Computed minimum direct gaps of crystals with the rock-salt structure

The following table covers 16 crystals with the rock-salt structure. It shows their calculated minimum direct gaps, obtained with PW91 in FLEUR. Before these calculations, each structure had been relaxed with PBE. Keep in mind that the mean atomic mass is fixed by the formula. It is not an outcome of the calculations.

| crystal | mean atomic mass (u) | minimum direct gap (eV) |
|---|---|---|
| PbTe | 167 | 0.829 |
| PbSe | 143 | 0.438 |
| PbS | 120 | 0.496 |
| SrTe | 108 | 2.505 |
| GeTe | 100 | 0.386 |
| CsCl | 84 | 4.909 |
| KI | 83 | 3.860 |
| CdS | 72 | 1.580 |
| KBr | 60 | 4.328 |
| YN | 51 | 0.620 |
| ZnO | 41 | 1.956 |
| KCl | 37 | 5.078 |
| CaS | 36 | 3.182 |
| KF | 29 | 6.035 |
| LiCl | 21 | 6.278 |
| AlN | 20 | 5.386 |

The largest minimum direct gap in this set belongs to LiCl, and the smallest minimum direct gap belongs to GeTe. Their values are 6.278 eV and 0.386 eV. Compare the columns for minimum direct gap and mean atomic mass. Where the minimum direct gap is larger, the mean atomic mass is mostly lower. Not every pair fits. Compare CsCl (minimum direct gap 4.909 eV, mean atomic mass 84 u) with ZnO (minimum direct gap 1.956 eV, mean atomic mass 41 u). The minimum direct gap is larger for CsCl, and yet the mean atomic mass is higher. The series KF 6.035 eV, KCl 5.078 eV, KBr 4.328 eV, KI 3.860 eV follows one element down its group. Step by step, the minimum direct gap falls.